## Computed density of states near the Fermi level and defect formation energy of point defects in crystals that contain zirconium

PBE calculations with VASP 6.6.1 were performed for 9 point defects in crystals that contain zirconium, and the resulting density of states near the Fermi level and defect formation energy are given in the table.

| crystal | crystal structure | defect | DOS within 0.4 eV of the Fermi level (states/eV per atom) | defect formation energy (eV) |
|---|---|---|---|---|
| Zr4HfC2N3 | Cm | N vacancy (site 3 of 3), cell of 29 atoms | 0.3 | 3.106 |
| ZrTa3C4 | P2_1/m | Ta vacancy (site 2 of 3), cell of 31 atoms | 0.3 | 4.739 |
| ZrSnTe4 | – | Te vacancy (next to 1 Sn and 2 Zr), sheet, cell of 35 atoms | 0.3 | 0.366 |
| MgZrCu2C2 | P4/mmm | Mg-on-Zr antisite, cell of 24 atoms | 0.4 | 2.240 |
| Zr3CN2 | C2/m | N vacancy (site 3 of 3), cell of 23 atoms | 0.3 | 3.256 |
| ZrSnSe4 | Imma | Se-on-Sn antisite, cell of 24 atoms | 0.3 | 1.447 |
| ZrHfMo4 | F-43m | Hf-on-Mo antisite, cell of 24 atoms | 0.7 | 0.568 |
| Zr4C3N | R-3m | N-on-C antisite (site 1 of 2), cell of 32 atoms | 0.2 | -1.738 |
| ZrN | I4/mmm | H interstitial, −0.75% biaxial strain in the (001) plane, cell of 33 atoms | 0.3 | 1.502 |

The defect formation energies range from -1.738 eV for the N-on-C antisite in Zr4C3N to 4.739 eV for the Ta vacancy in ZrTa3C4. A clear connection between density of states near the Fermi level and defect formation energy cannot be established from these data.

The defect energies are calculated for neutral defects, with atoms exchanged with the pure elements.